Using GPAW 26.7.0, the band gaps of the 18 crystals of space group Cc collected in this table were computed with WC. All crystal structures were relaxed beforehand with r2SCAN. Unlike the other columns, the mean atomic mass comes from the formula alone, not from the calculations.

```
crystal,mean atomic mass (u),band gap (eV)
Cu2HgSiTe3Se,102,0.0
CdPbAsP,106,0.0
Ni3IrSi4,60,0.0
TaNb3P4,73,0.0
CdSnAsP,84,0.0
ZnSnAsP,72,0.3
GaIn2AsP2,73,0.4
Si5GeP8,33,0.5
Ga2InAsP2,65,0.8
AgHgAsS3,80,1.2
Ga3AsP2,58,1.3
Ti2N2O,28,1.4
Ga2S3,47,1.7
Si3GeSn2N8,36,2.0
Hf2N2O,80,2.3
Si3Ge3N8,30,3.3
SiGeN2O,29,3.9
Si5GeN8,23,4.2
```

Crystals with a larger band gap tend to have a lower mean atomic mass. Compared with Si5GeP8, Hf2N2O has a larger band gap (2.3 eV vs. 0.5 eV) and still a higher mean atomic mass (80 u vs. 33 u), contrary to the trend. The 6 crystals that contain nitrogen have a mean band gap of 2.9 eV, compared with 0.5 eV for the rest. As is usual for WC, the calculated band gaps tend to be smaller than measured ones.